**Density and volume per atom of crystals of space group P-4m2**

This table reports calculated density and volume per atom for 9 crystals of space group P-4m2. The calculations were made with r2SCAN in the unnamed plane-wave code. Unlike the other columns, the mean atomic mass was not calculated but derived from the formula of each crystal.

```
crystal   mean atomic mass (u)  density (g/cm³)  volume per atom (Å³)
ZrSnO4                    45.7             6.63                  11.4
Ga3InN4                   47.5             6.39                  12.3
Cd2SO                     68.2             5.58                  20.3
Cd2TeO                    92.1             6.41                  23.9
Ga3InAs4                  78.0             5.37                  24.1
CdGeAs2                   83.7             5.47                  25.4
MgZnTe2                   86.2             4.60                  31.2
In2SbAs                  106.6             5.56                  31.8
In4Sb3As                 112.4             5.57                  33.5
```

Among these crystals, the density reaches its maximum of 6.63 g/cm³ for ZrSnO4 and its minimum of 4.60 g/cm³ for MgZnTe2. The table shows a general trend of lower densities in crystals with larger volumes per atom. Compared with Ga3InAs4, In4Sb3As has a larger volume per atom, 33.5 Å³ against 24.1 Å³. Its density, however, is higher: 5.57 g/cm³ for In4Sb3As and 5.37 g/cm³ for Ga3InAs4. In4Sb3As has a larger volume per atom than Ga3InAs4 but is still denser, since its atoms are heavier on average (112.4 u against 78.0 u). Taking the 3 crystals that contain oxygen as a group, I obtain a mean density of 6.21 g/cm³, against 5.49 g/cm³ for all other entries. MgZnTe2 and In2SbAs have nearly the same volume per atom (31.2 Å³ and 31.8 Å³), yet their densities differ clearly: 4.60 g/cm³ against 5.56 g/cm³.